### Computed mean nearest-neighbour distance and band gap of crystals that contain chlorine

Using GPAW with MS2, I obtained mean nearest-neighbour distance and band gap for 9 crystals that contain chlorine. These are listed in the table.

```
crystal	structure	mean nearest-neighbour distance (Å)	band gap (eV)
CsCl	CsCl type	3.578	5.863
CsClO3	R3m	1.857	5.782
KClO3	R3m	1.778	5.597
CsKCl2	R-3m	3.261	5.578
Tl2BrCl	R-3m	3.230	2.274
In2BrCl	R-3m	3.202	1.208
Ag3Cl2F	I4/mmm	2.451	0.825
CuCl	wurtzite	2.303	0.696
K2TaCl6	Fm-3m	2.644	0.000
```

Within this set, the band gap does not follow the mean nearest-neighbour distance in any recognizable manner.